Comparing crystals of space group R3c that contain oxygen by band gaps

Here the calculated band gaps are shown for 8 crystals of space group R3c that contain oxygen. The values come from r2SCAN calculations carried out in VASP 6.6.1. The calculations start from structures that were relaxed earlier with PBEsol. The mean atomic mass follows from the formula of each crystal, so it is known before any calculation is run.

| crystal | mean atomic mass (u) | band gap (eV) |
|---|---|---|
| ScAlO3 | 24.0 | 5.355 |
| ScGaO3 | 32.5 | 4.604 |
| ScInO3 | 41.6 | 3.479 |
| ZrMnO3 | 38.8 | 2.274 |
| CoAsO3 | 36.4 | 0.556 |
| VRuO3 | 40.0 | 0.000 |
| LiOsO3 | 49.0 | 0.000 |
| MnBiO3 | 62.4 | 0.000 |

The mean atomic mass mostly runs against the band gap, so that a larger band gap tends to come with a lower mean atomic mass. CoAsO3 and ScInO3 are one counterexample. The band gap of ScInO3 (3.479 eV) is larger than that of CoAsO3 (0.556 eV), but the mean atomic mass of ScInO3 (41.6 u) is higher than that of CoAsO3 (36.4 u). The 3 crystals that contain scandium have a mean band gap of 4.479 eV, against 0.566 eV for the rest.